Using LDA in CP2K 2026.2, we obtained the density and volume per atom of 9 crystals that contain titanium. The table shows them. The column for mean atomic mass is derived from the formula rather than calculated.

```
crystal	mean atomic mass (u)	density (g/cm³)	volume per atom (Å³)
TiSe (P4/nmm)	63	4.8	22.12
TiNb (Cmmm)	70	7.1	16.52
TiClO (Pmmn)	33	3.6	15.19
TiMo (Cmmm)	72	7.9	15.06
TiO (P4/mmm)	32	3.5	15.01
TiPd (P4/mmm)	77	8.9	14.38
TiRh (P4/mmm)	75	9.0	13.87
TiSi (Cmmm)	38	4.6	13.78
TiSi (Amm2)	38	4.6	13.77
```

The volume per atom is largest for TiSe, at 22.12 Å³, and smallest for TiSi (Amm2), at 13.77 Å³. No clear trend connects the density with the volume per atom in this set. The density in g/cm³ is 1.6605 times the mean atomic mass in u divided by the volume per atom in Å³.